### Calculated mean nearest-neighbour distance and lattice parameter c of crystals of space group P2/c

We computed the mean nearest-neighbour distance and lattice parameter c of 13 crystals of space group P2/c at the SevenNet-0+D3(BJ) level in SevenNet 0.13.0, and the table gathers the values.

```
crystal,mean nearest-neighbour distance (Å),c (Å)
ZrCl4,2.4097,6.22
SnCl4,2.4061,6.13
HfCl4,2.3848,6.20
TiCl4,2.2610,5.90
LaTaO4,2.0107,5.49
YTaO4,1.9862,5.33
NbInO4,1.9742,5.19
ScTaO4,1.9632,5.14
ZrTiO4,1.9589,5.80
HfTi3O8,1.9492,5.64
TaGaO4,1.9397,5.00
MgNb2O6,1.9042,5.11
TiSiO4,1.8046,5.15
```

Crystals with a larger lattice parameter c mostly show a larger mean nearest-neighbour distance too, although not every pair need follow this. Compare ZrTiO4 and YTaO4. ZrTiO4 has the larger lattice parameter c, 5.80 Å against 5.33 Å, yet the mean nearest-neighbour distance of ZrTiO4, at 1.9589 Å, is smaller than the 1.9862 Å of YTaO4. Down the group, the mean nearest-neighbour distance shows no steady trend: TiCl4 2.2610 Å, ZrCl4 2.4097 Å, HfCl4 2.3848 Å. ZrCl4 has the largest mean nearest-neighbour distance in the table, at 2.4097 Å, and TiSiO4 has the smallest mean nearest-neighbour distance, at 1.8046 Å.